I calculated elastic constant C44, transverse speed of sound and density for 10 crystals that contain nickel with PET-OMat-S, using UPET. The results are collected in the table below.

```
crystal	C44 (GPa)	transverse speed of sound (km/s)	density (g/cm³)
CoNiPt2 (I-4m2)	100.19	2.23	15.72
Ni3Pb2 (R-3m)	34.52	1.77	11.49
CoNi2Pd (I-4m2)	106.82	2.87	9.77
NiCu3 (Cu3Au type)	92.56	2.55	9.01
FeCo4Ni4 (I4/mmm)	129.56	3.11	8.92
Li4NiHg2Sn (R3m)	16.92	1.61	7.48
V4Ni4Si3Sn (P-43m)	79.76	3.46	6.14
Al6Ni2CuPt (P3m1)	72.60	3.51	6.05
NiRuSi4 (P4/mmm)	57.48	2.93	5.27
MgSc4NiO8 (F-43m)	83.54	4.12	3.79
```

I find the highest transverse speed of sound for MgSc4NiO8 (4.12 km/s) and the lowest for Li4NiHg2Sn (1.61 km/s). As a rule, the transverse speed of sound is lower where the density is higher, though not in every case. CoNi2Pd and Li4NiHg2Sn are an exception. CoNi2Pd has the higher density (9.77 g/cm³ against 7.48 g/cm³). Yet its transverse speed of sound is higher, at 2.87 km/s against 1.61 km/s.